A table of surface energy, work function and maximum atomic spin moment for films that contain platinum

We used SIESTA 5.4.2 with PBE to calculate the surface energy, work function and maximum atomic spin moment of 13 films that contain platinum. The table shows what came out.

| crystal | crystal structure | film | surface energy (J/m²) | work function (eV) | max. spin moment of an atom (μB) |
|---|---|---|---|---|---|
| FeNi2Pt(11-20) | P-6m2 | 7.9 Å | 2.316 | 4.252 | 3.14 |
| FeNiPt(100) | Imm2 | 5.4 Å | 2.322 | 4.290 | 3.25 |
| Fe3CoNiPt(010) | Amm2 | 3.7 Å | 2.542 | 4.372 | 3.12 |
| FeNiPtMo(110) | P4mm | 3.8 Å | 2.398 | 4.456 | 3.08 |
| NiPt(11-20) | R-3m | 9.5 Å | 2.305 | 4.506 | 0.91 |
| CoPt(11-20) | R-3m | 8.1 Å | 2.185 | 4.636 | 2.09 |
| Fe2NiPt(110) | Pmmm | 8.6 Å | 2.100 | 4.803 | 3.05 |
| Ni3Pt(111) | Cu3Au type | 10.6 Å | 2.092 | 4.907 | 0.78 |
| Fe2NiPt3(001) | P2/m | 13.2 Å | 2.060 | 4.929 | 3.18 |
| Ni4Pt3(100) | C2/m | 5.3 Å | 2.318 | 5.048 | 0.87 |
| Ni2PdPt(110) | Pmmm | 4.3 Å | 1.862 | 5.062 | 0.87 |
| CoNiPt2(110) | Pmmm | 8.7 Å | 1.906 | 5.194 | 2.01 |
| NiPdPt2(110) | Pmmm | 8.9 Å | 1.670 | 5.357 | 0.93 |

The surface energy ranges from 1.670 J/m² for NiPdPt2(110) up to 2.542 J/m² for Fe3CoNiPt(010). Crystals with a larger work function mostly have a lower surface energy. This does not hold for FeNiPtMo(110) and FeNi2Pt(11-20), though: the work function of FeNiPtMo(110) is larger (4.456 eV compared with 4.252 eV), yet its surface energy is higher than that of FeNi2Pt(11-20) (2.398 J/m² compared with 2.316 J/m²).